### Distance to the site's neighbours and maximum gap near the Fermi level of point defects in crystals that contain sulfur

This table holds distance to the site's neighbours and maximum gap near the Fermi level for 15 point defects in crystals that contain sulfur, each obtained from LDA calculations run in VASP.

```
crystal     crystal structure                                                              defect  mean distance to neighbours (Å)  max. gap near the Fermi level (eV)
Zn5Cd3S8                 P3m1                                                            12.5% Cl                           2.5264                                0.24
SiSeS                       –                                    P-doped, sheet, cell of 36 atoms                           2.3023                                0.34
GeSb2Te2S2                  –                                                       25% Sn, sheet                           2.6950                                0.34
Sn2SeS3                  P3m1                    8.33% Br, −1% biaxial strain in the (0001) plane                           2.8297                                0.51
WSeS                    P-3m1                                                             12.5% P                           2.4152                                0.58
WMoS4                   P-6m2                                           V-doped, cell of 24 atoms                           2.3238                                0.63
SnSeS                       –                                                      14.3% F, sheet                           2.3935                                0.84
MgHgS2                    R3m                                          Li-doped, cell of 28 atoms                           2.3785                                0.84
MgZn2S3                  P3m1  Sn-doped, +1% biaxial strain in the (0001) plane, cell of 24 atoms                           2.7016                                1.03
ZnCdSeS                   R3m                                           I-doped, cell of 28 atoms                           2.8253                                1.05
ZnCd3S4                 P-43m                                                            12.5% In                           2.5097                                1.07
Zn8SeS7                  P3m1                                          As-doped, cell of 48 atoms                           2.3514                                1.46
MoS2                        –                                                      4.17% I, sheet                           2.7826                                1.55
Mg2TeS                   P3m1                                                            11.1% Br                           2.8612                                1.55
BeCdSeS                   R3m                                           N-doped, cell of 28 atoms                           1.5773                                1.75
```

Knowing the distance to the site's neighbours of an entry says little about its maximum gap near the Fermi level in this table. The maximum gap near the Fermi level is largest for N-doped BeCdSeS at 1.75 eV and smallest for Zn5Cd3S8 with 12.5% Cl at 0.24 eV.